Crystals of space group P2_1: band gaps

For 11 crystals of space group P2_1, the band gaps given here were computed at the PBE level using GPAW. Before these calculations, all structures were relaxed with r2SCAN. Of the quantities listed, the mean atomic mass is the one determined by the formula and not by the calculations.

```
crystal   mean atomic mass (u)  band gap (eV)
ZrGeO4                      38           3.18
Ge4SnC                      70           0.44
HfTiO4                      48           2.53
TiSiN2O                     24           2.47
Co2SiGe                     55           0.00
SiGe4Sn                     73           0.00
ZrTiO4                      34           2.46
Ge4SnPb                    103           0.00
SiGeAs2O                    53           0.98
PtRuSiGe                    99           0.00
SiGeP2O                     36           1.34
```

- Splitting the table by whether the crystals contain oxygen gives mean band gaps of 2.16 eV for those 6 and 0.09 eV for the rest.
- In general, the mean atomic mass falls as the band gap rises, though not in every case.
- The trend does not hold for ZrGeO4 and TiSiN2O. Although the band gap of ZrGeO4 is larger (3.18 eV compared with 2.47 eV), its mean atomic mass of 38 u is higher than the 24 u of TiSiN2O.